Listed below are 11 crystals that contain molybdenum with their shear modulus and elastic constant C12, as obtained from r2SCAN calculations in the unnamed plane-wave code.

| crystal | structure | shear modulus (GPa) | C12 (GPa) |
|---|---|---|---|
| ZrMoSi2 | R-3m | 53.4 | 93.17 |
| TiMo3 | Pm-3n | 71.7 | 127.51 |
| TaWMoAs3 | P3m1 | 113.1 | 113.45 |
| TaWMo2 | F-43m | 116.0 | 167.23 |
| MoO3 | ReO3 type | 123.3 | 51.94 |
| Mo3Ge | Pm-3n | 128.9 | 147.87 |
| MoN | NiAs type | 134.3 | 249.65 |
| Ta2VMoC2 | P3m1 | 134.4 | 158.74 |
| Mo2AsN | P-6m2 | 135.2 | 133.78 |
| CrMoC2 | P4/mmm | 179.0 | 214.27 |
| TaMo3C4 | Pm-3m | 184.5 | 174.77 |

The highest elastic constant C12 in the table belongs to MoN (249.65 GPa), the lowest elastic constant C12 to MoO3 (51.94 GPa). A higher elastic constant C12 mostly goes with a higher shear modulus in this set. Against the trend, TiMo3, although its elastic constant C12 (127.51 GPa) is higher than that of MoO3 (51.94 GPa), has a shear modulus of 71.7 GPa, which is lower than the 123.3 GPa of MoO3. For the 3 entries that contain carbon, the mean elastic constant C12 is 182.59 GPa, compared with 135.57 GPa for all other entries.